We calculated the transverse speed of sound and bulk modulus for 14 crystals that contain molybdenum, using PET-OMAD-S in UPET, and collected the results in the table that follows. Keep in mind that the mean atomic mass is fixed by the formula and isn't calculated.

| crystal | structure | transverse speed of sound (km/s) | bulk modulus (GPa) | mean atomic mass (u) |
|---|---|---|---|---|
| Mo6SbSe8 | R-3 | 2.17 | 68.5 | 88.62 |
| CuRuMo2 | P4mm | 2.23 | 253.5 | 89.13 |
| TiNbMo2 | F-43m | 2.28 | 188.1 | 83.17 |
| TiTa2MoSi4 | Pmm2 | 2.51 | 176.6 | 77.26 |
| Al2NiMo | Heusler | 2.75 | 160.7 | 52.15 |
| Zn3MoN4 | P2_1 | 2.91 | 121.7 | 43.51 |
| WMoS6 | P4/mmm | 2.94 | 95.3 | 59.02 |
| RuMoSi | half-Heusler | 3.10 | 224.6 | 75.03 |
| Al4RuMo | Cmmm | 3.12 | 149.3 | 50.82 |
| WMoO6 | Amm2 | 3.23 | 135.6 | 46.97 |
| Ti3Mo3Si5 | Cm | 3.38 | 160.4 | 51.99 |
| HfNb2Mo3N6 | P-6m2 | 3.85 | 305.7 | 61.35 |
| Ti3Mo3Si4 | Amm2 | 4.16 | 182.8 | 54.38 |
| Ti2MoN3 | I4/mmm | 4.19 | 273.6 | 38.95 |

If you run down the column, Ti2MoN3 has the highest transverse speed of sound at 4.19 km/s, and Mo6SbSe8 has the lowest at 2.17 km/s. If you sort by transverse speed of sound, the mean atomic masses tend to drop as you go, so a higher transverse speed of sound mostly goes with a lower mean atomic mass. Compare HfNb2Mo3N6 with Zn3MoN4. The transverse speed of sound is higher for HfNb2Mo3N6 (3.85 km/s against 2.91 km/s), but the mean atomic mass of HfNb2Mo3N6 is higher (61.35 u against 43.51 u). Likewise, if you compare RuMoSi with Al2NiMo, you find that the transverse speed of sound of RuMoSi is higher, at 3.10 km/s versus 2.75 km/s, but the mean atomic mass of RuMoSi (75.03 u) is higher than that of Al2NiMo (52.15 u). The mean transverse speed of sound is 3.65 km/s for the 3 crystals that contain nitrogen and 2.90 km/s for all the rest.